Computed outward shift of the neighbours, density of states near the Fermi level and defect formation energy for point defects in crystals that contain carbon

For 11 point defects in crystals that contain carbon, we calculated outward shift of the neighbours, density of states near the Fermi level and defect formation energy with PBEsol in VASP 6.6.1. The results are in the table.

| crystal | crystal structure | defect | mean outward shift of neighbours (Å) | DOS within 0.4 eV of the Fermi level (states/eV per atom) | defect formation energy (eV) |
|---|---|---|---|---|---|
| Si4GeC | P3m1 | Si-on-C antisite, cell of 24 atoms | 0.28 | 0.12 | -1.7 |
| Si2GeSnC2 | P3m1 | C-on-Ge antisite, cell of 24 atoms | -0.25 | 0.13 | -0.1 |
| Si3GeSnC3 | P3m1 | C vacancy (site 1 of 3), −1.5% biaxial strain in the (0001) plane, cell of 31 atoms | -0.27 | 0.14 | -1.4 |
| Si3C | P3m1 | Si vacancy (site 8 of 9), cell of 35 atoms | -0.05 | 0.20 | -0.8 |
| Zr2Hf2C3N | R-3m | C vacancy (next to 3 Hf and 3 Zr), cell of 31 atoms | 0.06 | 0.22 | 1.9 |
| HfTi3C2N2 | Pmmm | Ti vacancy (next to 2 C and 4 N), cell of 31 atoms | 0.11 | 0.25 | 5.4 |
| ZrHfCN | P4/mmm | C vacancy, cell of 31 atoms | 0.08 | 0.25 | 1.5 |
| Hf3TiC4 | Pmmm | Ti vacancy, cell of 31 atoms | 0.12 | 0.25 | 8.9 |
| Ta2Nb3CN4 | Cm | Nb vacancy (next to 3 C and 3 N), cell of 29 atoms | 0.13 | 0.29 | 4.4 |
| Ta2W2CN | P2/m | W vacancy, cell of 23 atoms | 0.01 | 0.40 | 2.0 |
| TaVC2 | P4/mmm | Ta vacancy, cell of 31 atoms | -0.04 | 0.42 | 5.3 |

In most cases, the crystal with the higher defect formation energy also has the higher density of states near the Fermi level. The Ti vacancy in HfTi3C2N2 is an exception. Its defect formation energy is higher than that of the W vacancy in Ta2W2CN (5.4 eV against 2.0 eV), but its density of states near the Fermi level is lower (0.25 states/eV per atom against 0.40 states/eV per atom). For the 4 crystals that contain silicon, the defect formation energy averages -1.0 eV. The remaining crystals average 4.2 eV. All defects are neutral, and their energies refer to exchange of atoms with the pure elements.